### Table of band gaps for crystals that contain hafnium

Listed below are 10 crystals that contain hafnium with their band gaps, as obtained from PBE+U calculations in VASP. These calculations were performed on structures that had already been relaxed at the PBEsol level. Unlike the other columns, the mean atomic mass is determined by the composition alone and does not come from the calculations. Calculations of this kind do not show whether all of these crystals can be made. Some of them exist only on paper.

```
crystal,structure,band gap (eV),mean atomic mass (u)
Zr2HfTiS8,Pmm2,0.00,55
HfVS4,P2_1/m,0.00,60
BaHf3O6,P4/mmm,0.00,77
HfVO4,I-4m2,0.00,49
KEuHfMoO6,F-43m,0.00,56
HfGe3O8,Cm,2.08,44
Zr2HfTiO8,Pmm2,2.44,45
BaSrHfTiO6,F-43m,2.91,55
HfTi3O8,Cm,3.27,38
Zr3HfO8,Cm,4.54,48
```

A tendency is seen for the mean atomic mass to be lower where the band gap is larger. Against this tendency, the mean atomic mass of BaSrHfTiO6 (55 u) is higher than that of HfGe3O8 (44 u), even though the band gap of BaSrHfTiO6 (2.91 eV) is larger than that of HfGe3O8 (2.08 eV).